Calculations with PBE in SIESTA 5.4.2 provided the mean nearest-neighbour distance and density of states near the Fermi level of the 11 films with (11-20) faces that contain gold collected in the following table.

```
crystal,crystal structure,film,mean nearest-neighbour distance (Å),DOS within 0.2 eV of the Fermi level (states/eV per atom)
NiAuSn2(11-20),P-3m1,10.4 Å,2.632,0.63
CuAu2Pd3(11-20),–,"8 Å, Cu at the surface",2.648,0.88
ZnAu2Pd3(11-20),–,"8 Å, Zn at the surface",2.687,0.45
AuPd(11-20),–,"8 Å, Au at the surface",2.757,0.91
AuPdSn2(11-20),–,"8 Å, Sn at the surface",2.768,0.62
InAuPdSn(11-20),–,"8 Å, In at the surface",2.769,0.53
ZnAg2Au3(11-20),–,"9 Å, Zn at the surface",2.789,0.32
AuPdSnPb(11-20),–,"8 Å, Pb at the surface",2.798,0.64
MgAg2Au3(11-20),–,"9 Å, Mg at the surface",2.851,0.31
Ag2Au3Hg(11-20),–,"9 Å, Hg at the surface",2.867,0.33
AgAu(11-20),R-3m,4.4 Å,2.905,0.27
```

The largest mean nearest-neighbour distance in the table belongs to AgAu(11-20), with 2.905 Å. The smallest mean nearest-neighbour distance is that of NiAuSn2(11-20), with 2.632 Å. The table shows a tendency for the mean nearest-neighbour distance to decrease as the density of states near the Fermi level increases, such that crystals with a higher density of states near the Fermi level mostly have a smaller mean nearest-neighbour distance. AuPdSnPb(11-20) and ZnAu2Pd3(11-20) do not follow the tendency. The density of states near the Fermi level is 0.64 states/eV per atom for AuPdSnPb(11-20) and 0.45 states/eV per atom for ZnAu2Pd3(11-20), so higher for AuPdSnPb(11-20), while the mean nearest-neighbour distance of AuPdSnPb(11-20) (2.798 Å) is larger than that of ZnAu2Pd3(11-20) (2.687 Å).